In this table you will find 9 point defects in crystals that contain bismuth. I computed their change in volume per atom, substitution energy and maximum atomic spin moment with r2SCAN, running the unnamed code.

<table>
<tr><th>crystal</th><th>crystal structure</th><th>defect</th><th>change in volume (%)</th><th>substitution energy (eV)</th><th>max. spin moment of an atom (μB)</th></tr>
<tr><td>Ti4Bi2O11</td><td>C2/m</td><td>P-doped, cell of 34 atoms</td><td>5.33</td><td>7.111</td><td>0.20</td></tr>
<tr><td>TiBi2O5</td><td>Cmc2_1</td><td>P-doped, cell of 32 atoms</td><td>4.37</td><td>5.607</td><td>0.45</td></tr>
<tr><td>NaTi2BiO6</td><td>R3</td><td>In-doped, cell of 40 atoms</td><td>2.36</td><td>6.667</td><td>0.17</td></tr>
<tr><td>InAg2BiS4</td><td>Pmn2_1</td><td>Hg-doped, cell of 32 atoms</td><td>1.12</td><td>2.207</td><td>0.09</td></tr>
<tr><td>Al4Bi2O9</td><td>Pbam</td><td>Ge-doped, cell of 30 atoms</td><td>-1.16</td><td>0.543</td><td>0.17</td></tr>
<tr><td>BiPO5</td><td>Cc</td><td>Ge-doped, cell of 42 atoms</td><td>-1.70</td><td>1.749</td><td>0.12</td></tr>
<tr><td>AlGaBi2O6</td><td>R3</td><td>Ti-doped, cell of 40 atoms</td><td>-1.83</td><td>-3.187</td><td>0.71</td></tr>
<tr><td>BiFeO3</td><td>R3c</td><td>Cr-doped, cell of 40 atoms</td><td>-2.57</td><td>-1.258</td><td>3.88</td></tr>
<tr><td>BiVO4</td><td>I4_1/a</td><td>Hf-doped, cell of 24 atoms</td><td>-4.89</td><td>-0.645</td><td>0.68</td></tr>
</table>

Where the substitution energy is higher, the change in volume per atom is mostly larger as well. I would point to Hf-doped BiVO4 and Ti-doped AlGaBi2O6 as a case that goes against this. Although Hf-doped BiVO4 has the higher substitution energy (-0.645 eV, compared with -3.187 eV), its change in volume per atom (-4.89 %) is smaller than that of Ti-doped AlGaBi2O6 (-1.83 %). If we sort the table by substitution energy, Ti-doped AlGaBi2O6 comes at one end with -3.187 eV and P-doped Ti4Bi2O11 at the other with 7.111 eV.

All defects here carry no charge. Their energies assume that atoms are exchanged with the pure elements.